# Calculated values of mean nearest-neighbour distance and density across crystals that contain tin

For 12 crystals that contain tin, we calculated the mean nearest-neighbour distance and density with PBEsol, using GPAW, and the results are collected in the table below. No calculation is needed for the mean atomic mass, which follows from the formula of each crystal.

| crystal | mean atomic mass (u) | mean nearest-neighbour distance (Å) | density (g/cm³) |
|---|---|---|---|
| BaCdSn2 (Amm2) | 122 | 3.09 | 6.155 |
| NiAg10PdSn4 (Fmm2) | 107 | 2.81 | 10.248 |
| Ge5Sn2Pb (P3m1) | 101 | 2.54 | 6.042 |
| CuAg2Sn (Pmm2) | 99 | 2.82 | 9.824 |
| NiCuSn2 (P3m1) | 90 | 2.55 | 8.576 |
| LiMgAuSn (F-43m) | 87 | 2.86 | 7.996 |
| TaSiSnC (P3m1) | 85 | 2.18 | 8.575 |
| Zn4SiSn3P8 (C2) | 56 | 2.35 | 4.340 |
| ZrTiSn2S8 (C2/m) | 53 | 2.48 | 3.968 |
| K2Sn2O3 (R-3m) | 52 | 2.30 | 4.119 |
| KBaNbSnO6 (F-43m) | 48 | 2.17 | 6.032 |
| SiGe4SnC6 (Cm) | 42 | 1.96 | 5.702 |

In general, the mean atomic mass is higher where the density is higher, although the trend is not strict. An exception is CuAg2Sn: its density is higher than that of BaCdSn2 (9.824 g/cm³ against 6.155 g/cm³), yet its mean atomic mass is lower (99 u against 122 u). The lower density of BaCdSn2 compared with CuAg2Sn, despite its heavier atoms, follows from its volume per atom of 32.9 Å³, which exceeds the 16.8 Å³ of CuAg2Sn. The highest density in the table belongs to NiAg10PdSn4 (10.248 g/cm³), and the lowest belongs to ZrTiSn2S8 (3.968 g/cm³). With an almost equal density, 6.042 g/cm³ for Ge5Sn2Pb and 6.032 g/cm³ for KBaNbSnO6, the two crystals still differ clearly in their mean atomic mass: 101 u against 48 u.